Calculated interlayer binding energy and band gap for sheets that contain selenium

For 8 sheets that contain selenium, the table gives the interlayer binding energy and band gap as calculated with r2SCAN+rVV10 using VASP.

| crystal | form | binding energy of the two layers (J/m²) | band gap (eV) |
|---|---|---|---|
| PtSeS | turned 180°, Se over S | 0.171 | 1.094 |
| BiSbTe2Se | parallel, Te over Te | 0.173 | 0.778 |
| PtSe2 | parallel, Se over Se | 0.177 | 1.208 |
| InSe | parallel, Se over a hollow | 0.232 | 1.485 |
| ZrSeS | turned 180°, S over S | 0.254 | 1.006 |
| Ge2BiSbSe5 | turned 180°, Se over Sb | 0.295 | 0.561 |
| GeSb2Se4 | turned 180°, Se over Ge | 0.306 | 0.000 |
| TaSe2 | turned 180°, Se over a hollow | 0.343 | 0.000 |

As a rule, the band gap is smaller where the interlayer binding energy is higher, with some exceptions. One exception is InSe. It has a higher interlayer binding energy than PtSeS, 0.232 J/m² against 0.171 J/m², but a larger band gap, 1.485 eV against 1.094 eV. The highest interlayer binding energy is found for TaSe2 and the lowest for PtSeS, with 0.343 J/m² and 0.171 J/m².